## Films that contain tungsten and their calculated density of states near the Fermi level and work function

For 15 films that contain tungsten, the density of states near the Fermi level and work function given in the table were obtained from RPBE calculations performed with GPAW 26.7.0. The crystal structures used in these calculations had previously been relaxed at the PBEsol level.

| crystal | crystal structure | film | DOS within 0.2 eV of the Fermi level (states/eV per atom) | work function (eV) |
|---|---|---|---|---|
| WMoSi4(100) | C2/m | 15.6 Å | 0.29 | 4.40 |
| Nb3WC4(110) | – | 13 Å, W at the surface | 0.38 | 4.57 |
| Hf2Ti3W5C10(11-20) | – | 8 Å, Hf at the surface | 0.47 | 3.83 |
| WMo2Si6(001) | Immm | 9.6 Å | 0.50 | 4.66 |
| TiWC2(11-20) | – | 8 Å, Ti at the surface | 0.51 | 3.97 |
| Ta3W2N5(11-20) | – | 7 Å, W at the surface | 0.52 | 4.61 |
| Ta3W2B5(001) | – | 8 Å, W at the surface | 0.53 | 4.03 |
| W3BiP2(100) | – | 8 Å, Bi at the surface | 0.53 | 4.25 |
| WP(100) | – | 8 Å, P at the surface | 0.54 | 4.81 |
| AlW2MoSi5(100) | – | 12 Å, Al at the surface | 0.55 | 4.47 |
| TiWSi4(010) | Amm2 | 6.7 Å | 0.58 | 4.49 |
| W3Mo2(110) | – | 11 Å, Mo at the surface | 0.78 | 4.31 |
| WMo(010) | Cmmm | 6.7 Å | 0.88 | 4.59 |
| Ti2W3(110) | – | 11 Å, Ti at the surface | 1.10 | 4.29 |
| CoW(11-20) | WC type | 4.0 Å | 1.13 | 4.04 |

The density of states near the Fermi level is highest for CoW(11-20) (1.13 states/eV per atom) and lowest for WMoSi4(100) (0.29 states/eV per atom). No systematic connection between the density of states near the Fermi level and the work function is apparent in these data.